The table lists the density, maximum zone-centre phonon frequency without LO shift and elastic constant C13 of 8 crystals of space group P-6m2, calculated with MACE-MPA-0 in MACE 0.3.16.

| crystal | density (g/cm³) | max. phonon at Γ, no LO shift (cm⁻¹) | C13 (GPa) |
|---|---|---|---|
| SrCaO2 | 4.16 | 467.4 | 25.48 |
| YAlN2 | 4.17 | 651.9 | 81.52 |
| Na2GeSnO4 | 4.25 | 545.3 | 32.23 |
| MnAl9HgMo | 4.81 | 306.1 | 44.31 |
| Sc2CdSnO6 | 5.07 | 605.6 | 79.49 |
| V3Cu3Sn2 | 7.95 | 219.6 | 66.20 |
| Co2Ni2SiGe | 8.29 | 349.1 | 117.66 |
| NiAgIr6 | 19.07 | 204.8 | 203.40 |

Where the density is higher, the elastic constant C13 is usually higher too. Against this tendency, MnAl9HgMo combines a higher density than YAlN2 (4.81 g/cm³ against 4.17 g/cm³) with an elastic constant C13 that is lower (44.31 GPa against 81.52 GPa). The elastic constant C13 ranges from 25.48 GPa for SrCaO2 to 203.40 GPa for NiAgIr6.